**Computed Fermi velocity and density across crystals of two elements**

Listed below are the Fermi velocity and density of 15 crystals of two elements. The numbers come from calculations with PBE as the method and GPAW as the code.

```json
[
  {"crystal": "Mg3Zr", "structure": "Cu3Au type", "mean Fermi velocity (×10⁵ m/s)": 3.4, "density (g/cm³)": 3.091},
  {"crystal": "Al3Ni", "structure": "Cu3Au type", "mean Fermi velocity (×10⁵ m/s)": 6.9, "density (g/cm³)": 4.071},
  {"crystal": "CaGa2", "structure": "P6/mmm", "mean Fermi velocity (×10⁵ m/s)": 5.7, "density (g/cm³)": 4.239},
  {"crystal": "AlIn", "structure": "P4/mmm", "mean Fermi velocity (×10⁵ m/s)": 14.5, "density (g/cm³)": 5.326},
  {"crystal": "VC", "structure": "WC type", "mean Fermi velocity (×10⁵ m/s)": 2.8, "density (g/cm³)": 5.566},
  {"crystal": "BAs", "structure": "NiAs type", "mean Fermi velocity (×10⁵ m/s)": 11.2, "density (g/cm³)": 5.665},
  {"crystal": "BaSb2", "structure": "P6/mmm", "mean Fermi velocity (×10⁵ m/s)": 5.0, "density (g/cm³)": 5.753},
  {"crystal": "NaTl", "structure": "CsCl type", "mean Fermi velocity (×10⁵ m/s)": 9.8, "density (g/cm³)": 6.633},
  {"crystal": "YCd2", "structure": "P6/mmm", "mean Fermi velocity (×10⁵ m/s)": 5.3, "density (g/cm³)": 7.072},
  {"crystal": "NbC2", "structure": "P6/mmm", "mean Fermi velocity (×10⁵ m/s)": 8.1, "density (g/cm³)": 7.199},
  {"crystal": "ScHf", "structure": "Cmmm", "mean Fermi velocity (×10⁵ m/s)": 2.4, "density (g/cm³)": 7.991},
  {"crystal": "AgMo3", "structure": "P4/mmm", "mean Fermi velocity (×10⁵ m/s)": 3.2, "density (g/cm³)": 10.075},
  {"crystal": "AlAu", "structure": "R-3m", "mean Fermi velocity (×10⁵ m/s)": 11.2, "density (g/cm³)": 10.596},
  {"crystal": "Fe2Pt", "structure": "CdI2 type", "mean Fermi velocity (×10⁵ m/s)": 3.0, "density (g/cm³)": 12.406},
  {"crystal": "MoPb2", "structure": "I4/mmm", "mean Fermi velocity (×10⁵ m/s)": 3.9, "density (g/cm³)": 12.545}
]
```

The Fermi velocity and the density show no clear relation in this table.